Calculations with r2SCAN in VASP 6.6.1 give the density and volume per atom of the 12 crystals with the zinc-blende structure shown in the table. The mean atomic mass is not a result of the calculations. It follows directly from the chemical formula.

```
crystal  density (g/cm³)  volume per atom (Å³)  mean atomic mass (u)
KCl                 1.44                  43.1                    37
LiCl                1.74                  20.3                    21
AlGa                3.20                  25.1                    48
TiB                 3.20                  15.2                    29
SrTe                3.46                  51.7                   108
AlNi                3.79                  18.8                    43
CdS                 4.71                  25.5                    72
MoS                 5.21                  20.4                    64
InAs                5.53                  28.5                    95
NiO                 5.68                  10.9                    37
NbSb                5.79                  30.8                   107
GaN                 6.08                  11.4                    42
```

A higher mean atomic mass mostly goes with a larger volume per atom in this table. Compare MoS and KCl: the mean atomic mass is 64 u for MoS and 37 u for KCl, so MoS has the higher mean atomic mass. Its volume per atom, however, is smaller: 20.4 Å³ against 43.1 Å³. The tendency fails for GaN and LiCl too. Although the mean atomic mass of GaN, 42 u, is higher than that of LiCl, 21 u, the volume per atom of GaN, 11.4 Å³, is smaller than that of LiCl, 20.3 Å³.